Crystals that contain oxygen, net spin moment per atom and density of states near the Fermi level from calculation

This table gives net spin moment per atom and density of states near the Fermi level for 9 crystals that contain oxygen, all values calculated with PBEsol in VASP 6.6.1. Before these calculations, the structures were relaxed with PBE.

```json
[
  {"crystal": "SrVCdO4", "structure": "I4mm", "net moment per atom (μB)": 0.121, "DOS within 0.2 eV of the Fermi level (states/eV per atom)": 0.36},
  {"crystal": "BaSrHfRuO6", "structure": "F-43m", "net moment per atom (μB)": 0.200, "DOS within 0.2 eV of the Fermi level (states/eV per atom)": 0.27},
  {"crystal": "VAl2BiO6", "structure": "R3", "net moment per atom (μB)": 0.200, "DOS within 0.2 eV of the Fermi level (states/eV per atom)": 0.55},
  {"crystal": "BaSrRuSnO6", "structure": "I-4", "net moment per atom (μB)": 0.200, "DOS within 0.2 eV of the Fermi level (states/eV per atom)": 0.44},
  {"crystal": "Ba2ZnOsO6", "structure": "Fm-3m", "net moment per atom (μB)": 0.201, "DOS within 0.2 eV of the Fermi level (states/eV per atom)": 0.49},
  {"crystal": "Sr2TiRuO6", "structure": "I4/m", "net moment per atom (μB)": 0.203, "DOS within 0.2 eV of the Fermi level (states/eV per atom)": 0.57},
  {"crystal": "SrCaRu2O6", "structure": "I-42m", "net moment per atom (μB)": 0.362, "DOS within 0.2 eV of the Fermi level (states/eV per atom)": 0.54},
  {"crystal": "FeRuBi2O6", "structure": "R3", "net moment per atom (μB)": 0.394, "DOS within 0.2 eV of the Fermi level (states/eV per atom)": 0.70},
  {"crystal": "La2CrFeO6", "structure": "Fm-3m", "net moment per atom (μB)": 0.732, "DOS within 0.2 eV of the Fermi level (states/eV per atom)": 0.57}
]
```

Net spin moment per atom and density of states near the Fermi level tend to rise together, a larger net spin moment per atom mostly going with a higher density of states near the Fermi level. Ba2ZnOsO6 departs from this: its net spin moment per atom is larger than that of VAl2BiO6 (0.201 μB against 0.200 μB), yet its density of states near the Fermi level is lower (0.49 states/eV per atom against 0.55 states/eV per atom). The highest density of states near the Fermi level, 0.70 states/eV per atom, belongs to FeRuBi2O6, the lowest, 0.27 states/eV per atom, to BaSrHfRuO6. The density of states near the Fermi level averages 0.40 states/eV per atom among the 3 crystals that contain barium and 0.55 states/eV per atom among the rest.